### Worked example with crystals of three elements: volume per atom and Fermi velocity

Here we look at 13 crystals of three elements. For each one, the table gives the volume per atom and Fermi velocity as calculated with LDA using VASP.

```
crystal,volume per atom (Å³),mean Fermi velocity (×10⁵ m/s)
ZrSeS (R3m),22.179,1.9
Ti2SeS (Pmm2),15.077,2.2
TiCu2Mo (P4mm),13.291,2.3
MgCuO2 (P-6m2),10.431,3.1
Zr2HfFe (P4/mmm),17.890,3.1
PtSeS (P3m1),17.910,4.2
AlNi2Au (F-43m),12.494,5.6
SnPbBi2 (P-6m2),37.659,7.2
ZrTaC2 (R-3m),11.602,7.2
HfTaC2 (R-3m),11.350,7.5
AlCuPd2 (I4/mmm),13.086,10.2
GaSiGe2 (P2),17.050,10.6
InCu2Ag (F-43m),14.652,13.1
```

Within this table, knowing the volume per atom of a crystal does not help to predict its Fermi velocity in any clear way. Look at TiCu2Mo next to AlCuPd2. Both have about the same volume per atom (13.291 Å³ against 13.086 Å³), but the Fermi velocity is 2.3 ×10⁵ m/s for TiCu2Mo and 10.2 ×10⁵ m/s for AlCuPd2.

With LDA, volumes are usually a little smaller than measured ones, so the densities are a little too high.